Maximum shift of a host atom, defect formation energy and outward shift of the neighbours of point defects in crystals that contain carbon

The table lists the maximum shift of a host atom, defect formation energy and outward shift of the neighbours of 9 point defects in crystals that contain carbon, calculated with PET-OMAD-S in UPET 0.3.1.

| crystal | crystal structure | defect | max. shift of a host atom (Å) | defect formation energy (eV) | mean outward shift of neighbours (Å) |
|---|---|---|---|---|---|
| Nb4BP2C | P-3m1 | C-on-P antisite, cell of 32 atoms | 0.12 | 2.4 | −0.121 |
| Hf3CN2 | P-3m1 | C-on-N antisite, +0.8% biaxial strain in the (0001) plane, cell of 24 atoms | 0.02 | 1.6 | −0.017 |
| ZrTiCN | R3m | Ti vacancy, cell of 27 atoms | 0.13 | 6.4 | 0.117 |
| Si4GeC3 | Cm | Si-on-Ge antisite, cell of 32 atoms | 0.03 | −0.3 | −0.023 |
| Zr2InC | P6_3/mmc | In vacancy, cell of 31 atoms | 0.04 | 2.4 | −0.004 |
| TaVC2 | R-3m | Ta vacancy, cell of 27 atoms | 0.12 | 4.3 | −0.024 |
| TiWPC | P-6m2 | P vacancy (next to 6 Ti), cell of 31 atoms | 0.02 | 2.7 | 0.023 |
| HfTi3C2N2 | Pmm2 | N vacancy (site 1 of 2), cell of 31 atoms | 0.10 | 3.6 | 0.066 |
| Nb3CN2 | P-6m2 | N-on-C antisite, cell of 24 atoms | 0.02 | −2.2 | 0.002 |

The highest defect formation energy in the table belongs to the Ti vacancy in ZrTiCN, at 6.4 eV, and the lowest defect formation energy to the N-on-C antisite in Nb3CN2, at −2.2 eV. Crystals with a larger maximum shift of a host atom tend to have a higher defect formation energy as well. A departure from this pattern appears for the Si-on-Ge antisite in Si4GeC3 and the P vacancy in TiWPC. The maximum shift of a host atom is larger for the Si-on-Ge antisite in Si4GeC3 (0.03 Å) than for the P vacancy in TiWPC (0.02 Å), yet the defect formation energy is lower for the Si-on-Ge antisite in Si4GeC3 (−0.3 eV) than for the P vacancy in TiWPC (2.7 eV).

The defects considered are neutral. Defect energies are given for atoms exchanged with the pure elements.